### Computed elastic constant C12 and shear modulus for crystals that contain oxygen

We consider 17 crystals that contain oxygen. Their elastic constant C12 and shear modulus were calculated at the PET-OMat-S level with UPET 0.3.1 and are listed in the table.

| crystal | structure | C12 (GPa) | shear modulus (GPa) |
|---|---|---|---|
| BaZrAl2O6 | P4/mmm | 159.62 | 114.53 |
| Li2WSnO6 | R3 | 52.54 | 88.28 |
| Li2ZrWO6 | R3 | 54.00 | 81.29 |
| Sr2ZrNbO6 | P4/mmm | 141.67 | 75.32 |
| Ba2NbInO6 | P4/mmm | 83.82 | 74.93 |
| HfZnFe2O6 | R3 | 146.55 | 66.96 |
| ZnSiO3 | R-3 | 146.48 | 59.68 |
| BaHfMn2O6 | R3 | 89.89 | 53.92 |
| Fe3SeO6 | R3 | 57.31 | 52.02 |
| CrCd2O4 | I4/mmm | 149.77 | 47.07 |
| Lu2O3 | P-3m1 | 155.90 | 46.06 |
| PtGeO2 | R-3m | 101.17 | 42.81 |
| KTaSO2 | P4mm | 71.64 | 38.86 |
| TaGaCu4O8 | I-4m2 | 103.04 | 33.73 |
| Zn3O4 | Fd-3m | 119.55 | 33.23 |
| CdCo3O4 | P3m1 | 97.77 | 23.26 |
| Na4VO4 | I-4 | 27.26 | 16.42 |

- For these crystals, knowing the elastic constant C12 says little about the shear modulus.
- The 3 crystals that contain zinc have a mean elastic constant C12 of 137.53 GPa, the others one of 96.10 GPa.
- Of all entries, BaZrAl2O6 shows the highest elastic constant C12 and Na4VO4 the lowest, at 159.62 GPa and 27.26 GPa respectively.